Table of distance to the site's neighbours and change in volume per atom for point defects in crystals that contain niobium

Quantum ESPRESSO was used with PBEsol to calculate the distance to the site's neighbours and change in volume per atom of the 15 point defects in crystals that contain niobium tabulated below.

| crystal | crystal structure | defect | mean distance to neighbours (Å) | change in volume (%) |
|---|---|---|---|---|
| TaNb4N5 | Amm2 | 20% F | 2.5713 | 19.8 |
| Y2TaNbO8 | C2 | 12.5% P | 1.9273 | 6.2 |
| Zr4Nb2C3N3 | P-3m1 | 11.1% P | 2.4640 | 2.3 |
| NbPO5 | P4/nmm | As-doped, cell of 28 atoms | 1.6935 | 1.9 |
| TaNbN2 | P-6m2 | Bi-doped, cell of 48 atoms | 2.4099 | 1.7 |
| Hf2Nb2PC2N | I4/mmm | F-doped, cell of 32 atoms | 2.5034 | 1.5 |
| TaNbAl6 | P4/mmm | Zr-doped, cell of 32 atoms | 2.8464 | 1.2 |
| TaNbO5 | Pm | 10% N | 2.0679 | 1.1 |
| NbN | WC type | 5.56% Sn, +0.75% biaxial strain in the (0001) plane | 2.3659 | 0.8 |
| Ta2NbN3 | Cm | 16.7% C | 2.2187 | 0.8 |
| TaNbAs2 | Imm2 | 11.1% Zr | 2.6485 | 0.8 |
| Nb6AlSb | Pm-3 | 12.5% Pb | 2.9897 | 0.6 |
| Ta2NbC3 | I4/mmm | B-doped, cell of 30 atoms | 2.2338 | 0.5 |
| NbInO4 | P2/c | W-doped, cell of 24 atoms | 1.9607 | 0.2 |
| TaNb3C2N2 | Pmm2 | 12.5% O | 2.2595 | 0.0 |

No consistent link between distance to the site's neighbours and change in volume per atom is apparent in these data.